**Crystals that contain silicon: density, mean nearest-neighbour distance and formation energy**

The table gives calculated values of the density, mean nearest-neighbour distance and formation energy for 8 crystals that contain silicon. The calculations were done in the unnamed code with PBEsol. It should be said that the mean atomic mass is taken from the formula and not from the calculations.

| crystal | structure | density (g/cm³) | mean nearest-neighbour distance (Å) | formation energy (eV/atom) | mean atomic mass (u) |
|---|---|---|---|---|---|
| Si11Pb | P3m1 | 3.4 | 2.369 | 0.125 | 43.0 |
| SrZnSi | P6_3/mmc | 4.3 | 2.734 | -0.455 | 60.4 |
| Si6Ge2Sn3C | P3 | 4.4 | 2.249 | 0.192 | 56.8 |
| SiGe2Sn | Pmm2 | 4.9 | 2.488 | 0.079 | 73.0 |
| Si3GePbC5 | R3m | 5.9 | 1.920 | 0.356 | 42.4 |
| Ni5Si3Ge2 | P4/mmm | 7.4 | 2.428 | -0.293 | 52.3 |
| Co5Si3Ge2 | P4/mmm | 7.9 | 2.396 | -0.360 | 52.4 |
| Ta5Si3 | I4/mcm | 13.1 | 2.550 | -0.670 | 123.6 |

- Crystals with a higher formation energy mostly have a smaller mean nearest-neighbour distance, although this is a tendency and not a strict rule.
- SiGe2Sn and Co5Si3Ge2 go against this tendency. SiGe2Sn has the higher formation energy of the two (0.079 eV/atom against -0.360 eV/atom), but its mean nearest-neighbour distance (2.488 Å) is larger than that of Co5Si3Ge2 (2.396 Å).
- The 5 crystals that contain germanium have a mean formation energy of -0.005 eV/atom, while the others have a mean formation energy of -0.333 eV/atom.